### Crystals of two elements: density and mean nearest-neighbour distance

For 12 crystals of two elements, the table gives the density and mean nearest-neighbour distance as calculated with TM in VASP 6.6.1. Unlike the other columns, the mean atomic mass is not a calculated result but follows from the formula.

| crystal | density (g/cm³) | mean nearest-neighbour distance (Å) | mean atomic mass (u) |
|---|---|---|---|
| BP (NiAs type) | 3.495 | 2.1493 | 20.9 |
| ScSb (P6_3/mmc) | 4.499 | 2.8682 | 83.4 |
| Al2Cu (I4/mcm) | 4.566 | 2.4962 | 39.2 |
| WS3 (ReO3 type) | 4.584 | 2.3319 | 70.0 |
| FeSi2 (fluorite) | 4.909 | 2.3087 | 37.3 |
| ZnO (rock salt) | 6.820 | 2.1477 | 40.7 |
| CeO2 (fluorite) | 7.135 | 2.3518 | 57.4 |
| Pd3Sn7 (Im-3m) | 8.711 | 2.8055 | 115.0 |
| AuSn4 (I4_1/a) | 9.010 | 2.8739 | 134.4 |
| PtMo3 (Pm-3n) | 13.010 | 2.5619 | 120.7 |
| AlOs3 (Fm-3m) | 17.790 | 2.6264 | 149.4 |
| PtW (Pmma) | 20.764 | 2.7381 | 189.5 |

On the whole, the crystals with the larger mean nearest-neighbour distance also have the higher mean atomic mass. ScSb and AlOs3 break the tendency. The mean nearest-neighbour distance is larger for ScSb (2.8682 Å, against 2.6264 Å), while the mean atomic mass is lower for ScSb (83.4 u, against 149.4 u).

The trend fails for Al2Cu and WS3 too. Here Al2Cu carries the larger mean nearest-neighbour distance (2.4962 Å against 2.3319 Å), while the mean atomic mass of Al2Cu, 39.2 u, is lower than the 70.0 u of WS3. Of all entries, AuSn4 shows the largest mean nearest-neighbour distance (2.8739 Å), while ZnO shows the smallest mean nearest-neighbour distance (2.1477 Å).